For 16 crystals of space group C2/m that contain oxygen, the Poisson's ratio, volume per atom, bulk modulus and transverse speed of sound were computed with rigid-ion Morse using LAMMPS, and the results are given in the table.

| crystal | Poisson's ratio | volume per atom (Å³) | bulk modulus (GPa) | transverse speed of sound (km/s) |
|---|---|---|---|---|
| Si3GeO8 | 0.29 | 8.610 | 295.8 | 5.67 |
| Al2O3 | 0.31 | 8.933 | 218.3 | 4.98 |
| Al4SiO8 | 0.29 | 9.235 | 203.2 | 5.24 |
| Zr2TiSiO8 | 0.30 | 11.052 | 265.7 | 5.00 |
| Zn2GeSnO6 | 0.28 | 11.494 | 155.5 | 3.62 |
| Mg4ZrGeO8 | 0.31 | 11.300 | 150.7 | 3.98 |
| Sr3Ca2O5 | 0.27 | 15.566 | 89.3 | 3.30 |
| MgZn4O5 | 0.25 | 9.146 | 185.7 | 4.09 |
| Mg4ZrTiO8 | 0.31 | 11.525 | 145.7 | 4.11 |
| MgTiO3 | 0.38 | 11.412 | 138.4 | 3.28 |
| Mg2Zn2SiSnO8 | 0.31 | 10.707 | 154.0 | 3.64 |
| CaZn3O4 | 0.27 | 10.333 | 126.8 | 3.34 |
| Ca2ZrTiO6 | 0.29 | 12.229 | 184.2 | 4.61 |
| Ba2Sn3O8 | 0.33 | 16.351 | 89.4 | 2.39 |
| Mg4NiO5 | 0.25 | 9.459 | 173.0 | 5.00 |
| Mg5Zn2O7 | 0.25 | 9.391 | 174.0 | 4.75 |

Across the table, the bulk modulus is usually lower where the volume per atom is larger. Compared with CaZn3O4, Ca2ZrTiO6 has a larger volume per atom (12.229 Å³ versus 10.333 Å³) but a higher bulk modulus (184.2 GPa versus 126.8 GPa), contrary to the general pattern. Values of the volume per atom extend from 16.351 Å³ in the case of Ba2Sn3O8 to 8.610 Å³ in the case of Si3GeO8.